Mean nearest-neighbour distance and formation energy across a set of crystals that contain nickel

For 14 crystals that contain nickel, the table gives the mean nearest-neighbour distance and formation energy obtained from PBEsol calculations in the unnamed plane-wave code.

| crystal | structure | mean nearest-neighbour distance (Å) | formation energy (eV/atom) |
|---|---|---|---|
| VNiAg | Imm2 | 2.5526 | 0.14 |
| Ni5Pd | C2/m | 2.4436 | 0.04 |
| CdNi3C | Pm-3m | 2.0609 | -0.04 |
| NiCuSn8 | C222 | 2.7019 | -0.10 |
| NiCu3Se2S2 | Cmm2 | 2.2528 | -0.17 |
| Ga2Ni | P-3m1 | 2.4528 | -0.19 |
| MgNi5Te6 | P-31m | 2.6372 | -0.22 |
| TaNi2 | I4/mmm | 2.5693 | -0.35 |
| NiWS4 | P2/c | 2.2631 | -0.43 |
| Ni3RuSi8 | Pm-3m | 2.3474 | -0.47 |
| NiPd2PtGe4 | Pm | 2.4360 | -0.47 |
| AlNi2 | P-3m1 | 2.3971 | -0.51 |
| NiCu2O4 | I4_1/a | 1.8474 | -0.60 |
| BaNi2As2 | I4/mmm | 2.5382 | -0.70 |

At 2.7019 Å, the mean nearest-neighbour distance of NiCuSn8 is the largest in the set. That of NiCu2O4, 1.8474 Å, is the smallest. In this table, the formation energy and the mean nearest-neighbour distance show no clear relation.